## Crystals that contain sulfur and their calculated density, formation energy and mean nearest-neighbour distance

For 13 crystals that contain sulfur, we calculated the density, formation energy and mean nearest-neighbour distance with r2SCAN+rVV10, using VASP, and collect the results in the following table. The column with the mean atomic mass contains no calculated values. These follow from the formula of each crystal. These calculations say nothing about whether each crystal can be made. Some of them exist only on paper so far.

```
crystal	mean atomic mass (u)	density (g/cm³)	formation energy (eV/atom)	mean nearest-neighbour distance (Å)
Mg2ZnCdSeS3 (Cm)	50.19	3.615	-1.2355	2.41
TaW2MoS8 (Pmm2)	75.09	6.778	-1.0601	2.42
TaS2 (P6_3/mmc)	81.69	6.984	-1.2612	2.47
Mo4TeSe5S2 (P3m1)	80.86	6.528	-0.7431	2.52
MgPbS2 (R3m)	73.91	4.422	-1.0246	2.53
HfSnS4 (P3m1)	70.91	5.162	-1.2307	2.55
Mo4Te3Se3S2 (P3m1)	88.97	6.798	-0.6098	2.56
Sc2Ge2S5 (P-3m1)	43.94	3.528	-1.3000	2.59
HfSnSe3S (P3m1)	94.36	6.292	-1.0330	2.65
GeS (NiAs type)	52.34	4.354	-0.1250	2.72
Ta3WTe7S (Pm)	137.66	8.891	-0.3698	2.72
GeSb2Te2S2 (R3m)	90.78	5.591	-0.1226	2.79
Pb4Se3S (P4/mmm)	137.22	8.026	-0.6786	3.03
```

- At the two ends of the range in density are Ta3WTe7S, with 8.891 g/cm³, and Sc2Ge2S5, with 3.528 g/cm³.
- In most cases, a higher mean atomic mass goes together with a higher density.
- The trend does not hold for HfSnSe3S and TaS2. Although HfSnSe3S has the higher mean atomic mass of the two (94.36 u against 81.69 u), its density is lower than that of TaS2 (6.292 g/cm³ against 6.984 g/cm³).
- The lower density of HfSnSe3S comes from the room its atoms take up: the volume per atom is 24.9 Å³, while that of TaS2 is 19.4 Å³. As density is mean atomic mass over volume per atom, this outweighs the heavier atoms of HfSnSe3S.
- Averaged over the 3 crystals that contain tantalum, the density is 7.551 g/cm³. For the others, the mean is 5.432 g/cm³.
- TaW2MoS8 and MgPbS2 have nearly the same mean atomic mass (75.09 u and 73.91 u), but their density differs clearly: 6.778 g/cm³ for TaW2MoS8 and 4.422 g/cm³ for MgPbS2.